# Calculated maximum gap near the Fermi level and maximum atomic spin moment of point defects in crystals that contain scandium

For 7 point defects in crystals that contain scandium, the maximum gap near the Fermi level and maximum atomic spin moment were calculated with r2SCAN+rVV10 using the unnamed plane-wave code, and the results are given below. These calculations were performed on structures that had already been relaxed at the PBE level.

| crystal | crystal structure | defect | max. gap near the Fermi level (eV) | max. spin moment of an atom (μB) |
|---|---|---|---|---|
| Sc4AlInN6 | C2/m | Cd-doped, cell of 24 atoms | 1.3 | 0.186 |
| YSc2In3N6 | Cm | In vacancy (site 2 of 3), cell of 23 atoms | 1.5 | 0.354 |
| YSc2Al2InN6 | P1 | 8.33% C | 1.7 | 0.401 |
| Sc2Br3F3 | – | Se-doped, sheet, cell of 32 atoms | 1.9 | 0.527 |
| ScTaO4 | C2/c | Sc vacancy, cell of 23 atoms | 3.2 | 0.587 |
| Sc2GaN3 | P3m1 | Sc vacancy (site 3 of 4), cell of 35 atoms | 0.7 | 0.624 |
| ScBiO3 | R3c | Mn-doped, cell of 30 atoms | 1.5 | 3.280 |

In this table, the maximum gap near the Fermi level does not follow the maximum atomic spin moment in any clear way. Averaged over the 4 crystals that contain nitrogen, the maximum gap near the Fermi level is 1.3 eV. For the other crystals the average is 2.2 eV. The maximum gap near the Fermi level ranges from 0.7 eV for the Sc vacancy in Sc2GaN3 to 3.2 eV for the Sc vacancy in ScTaO4.